# Comparing ionisation energy and band gap across sheets that contain iodine

Here we look at 9 sheets that contain iodine. For each one the table gives ionisation energy and band gap, calculated with PBE using VASP 6.6.1.

\begin{tabular}{lrr}
\hline
crystal & ionisation energy (eV) & band gap (eV) \\
\hline
PbI2 & 6.472 & 2.5 \\
SbI3 & 6.245 & 2.2 \\
AlI3 & 6.209 & 2.4 \\
GaI3 & 6.192 & 1.4 \\
SnI2 & 6.007 & 2.0 \\
GeI2 & 5.963 & 2.1 \\
CdSnI4 & 5.832 & 1.9 \\
NiI2 & 5.269 & 0.4 \\
Cd2PI & 4.276 & 0.6 \\
\hline
\end{tabular}

Sorting the rows by ionisation energy reveals a pattern. Crystals whose ionisation energy is higher tend to have a band gap that is larger, though not in every case. Not every pair fits. Compare GaI3 (ionisation energy 6.192 eV, band gap 1.4 eV) with GeI2 (ionisation energy 5.963 eV, band gap 2.1 eV). The ionisation energy is higher for GaI3, and yet the band gap is smaller. The ionisation energy alone does not fix the band gap. AlI3 and GaI3 have a similar ionisation energy, 6.209 eV and 6.192 eV, and still a clearly different band gap, 2.4 eV and 1.4 eV.